**The maximum gap near the Fermi level and substitution energy of point defects in crystals that contain indium**

The table brings together 9 point defects in crystals that contain indium and their maximum gap near the Fermi level and substitution energy, every figure the result of a calculation with PBEsol, run in VASP.

```
crystal     crystal structure                             defect  max. gap near the Fermi level (eV)  substitution energy (eV)
YAl3In2N6                P3m1          C-doped, cell of 48 atoms                                 0.9                       4.2
GaInSe2                     –  Pb-doped, sheet, cell of 36 atoms                                 0.9                       1.3
Sc3InN4                  C2/m         Al-doped, cell of 32 atoms                                 0.5                      -2.5
Al4GaInAs6               C222         Sb-doped, cell of 24 atoms                                 1.0                       0.8
Sc4In3N7                 C2/m         Se-doped, cell of 28 atoms                                 1.3                       2.8
YScAlInN4                  Cm          C-doped, cell of 32 atoms                                 0.8                       3.8
Ga2InN3                    Cm         Al-doped, cell of 24 atoms                                 1.0                      -2.9
AlInS3                    R-3         Si-doped, cell of 30 atoms                                 1.0                       2.2
Sc5In2N7                 Immm         Sn-doped, cell of 28 atoms                                 0.9                       0.5
```

For substitution energy, C-doped YAl3In2N6 sits at the upper end of the table with 4.2 eV and Al-doped Ga2InN3 at the lower end with -2.9 eV. The maximum gap near the Fermi level and the substitution energy show no clear relation to each other here. A mean substitution energy of 2.8 eV for the 4 crystals that contain aluminium compares with -0.2 eV for all the others. The defects here are neutral, and their energies refer to atoms exchanged with the pure elements.